### Computed change in volume per atom and distance to the site's neighbours of point defects in crystals that contain indium

For 9 point defects in crystals that contain indium we calculated the change in volume per atom and distance to the site's neighbours with PET-MAD-S 1.6 in UPET, and the results are gathered in the table below.

```
crystal   crystal structure                                               defect  change in volume (%)  mean distance to neighbours (Å)
InAgSeO          I2_12_12_1                                             12.5% Hg                −0.250                            2.332
Ga4InAs5                R3m                           Zn-doped, cell of 30 atoms                −0.531                            2.448
YSc4InN6                 C2                            S-doped, cell of 36 atoms                 3.083                            2.499
InN             zinc blende                                              6.25% S                 2.845                            2.501
InPt5P               P4/mmm                           Ag-doped, cell of 28 atoms                −0.355                            2.858
InAs                 Cmc2_1  12.5% Te, +1.2% biaxial strain in the (11-20) plane                 2.297                            2.868
InS                    Pnnm                                             12.5% Te                −5.390                            2.874
GaIn3Sb4              I-42m                           Pb-doped, cell of 32 atoms                 2.104                            2.919
In2Au          antifluorite                                             3.12% Ag                −0.470                            2.934
```

The largest change in volume per atom in the table belongs to S-doped YSc4InN6 (3.083 %), and the smallest to InS with 12.5% Te (−5.390 %). The change in volume per atom does not follow the distance to the site's neighbours in any recognisable pattern across this set. Although the distance to the site's neighbours of Ag-doped InPt5P (2.858 Å) is almost equal to that of InS with 12.5% Te (2.874 Å), the two crystals differ markedly in change in volume per atom: −0.355 % against −5.390 %.